Here we collect 6 elemental crystals and their volume per atom and density. Every value was calculated with PBEsol, using VASP.

```
crystal      volume per atom (Å³)  density (g/cm³)
Os (hcp)                    13.91             22.7
Al (P-1)                    16.58              2.7
Cl (P3_121)                 31.37              1.9
Ca (fcc)                    40.61              1.6
K (C2/m)                    73.49              0.9
Rb (R-3m)                   88.37              1.6
```

There is a rough trend that the density is lower where the volume per atom is larger. The trend breaks for Rb and K. Rb has a volume per atom of 88.37 Å³ and K one of 73.49 Å³, yet the density is 1.6 g/cm³ for Rb and 0.9 g/cm³ for K, so higher for Rb. Rb has the larger volume per atom, yet it is still the denser crystal. That comes down to atomic mass: on average its atoms weigh 85.47 u, while those of K weigh 39.10 u. Os comes out with the highest density, at 22.7 g/cm³, while K has the lowest density, at 0.9 g/cm³.